**Iodine-doped crystals: change in volume per atom and distance to the site's neighbours**

The table below gives the change in volume per atom and distance to the site's neighbours of 13 iodine-doped crystals, calculated with r2SCAN+rVV10 in the unnamed code.

| crystal | crystal structure | defect | change in volume (%) | mean distance to neighbours (Å) |
|---|---|---|---|---|
| TaMoSe4 | P-6m2 | I-doped, cell of 24 atoms | 0.40 | 2.756 |
| W4Te7Se | Cm | I-doped, cell of 24 atoms | 0.59 | 2.758 |
| Ge4SnTe4S | R3m | I-doped, cell of 30 atoms | 0.68 | 3.031 |
| GeSb2Te4 | R3m | I-doped, cell of 28 atoms | 1.19 | 3.194 |
| HfS3 | P2_1/m | I-doped, cell of 32 atoms | 1.36 | 2.889 |
| GaInTe2 | I4/mcm | I-doped, cell of 32 atoms | 1.46 | 2.784 |
| Zn3Al2Se6 | R3 | I-doped, cell of 44 atoms | 2.08 | 2.914 |
| Pb3SeS2 | I4/mmm | I-doped, cell of 30 atoms | 2.09 | 3.256 |
| Hf2PtS6 | P-3m1 | I-doped, cell of 36 atoms | 2.10 | 2.927 |
| GeS | Pnma | I-doped, cell of 32 atoms | 2.28 | 2.949 |
| CuBSe2 | I-42d | I-doped, cell of 32 atoms | 2.29 | 2.454 |
| SnS2 | CdI2 type | I-doped, +1.6% biaxial strain in the (0001) plane, cell of 27 atoms | 5.05 | 3.009 |
| GeS2 | P4_2/nmc | I-doped, cell of 24 atoms | 5.75 | 2.709 |

The largest distance to the site's neighbours in the table belongs to I-doped Pb3SeS2, at 3.256 Å, and the smallest to I-doped CuBSe2, at 2.454 Å. The change in volume per atom and the distance to the site's neighbours of these crystals do not follow each other in any clear way.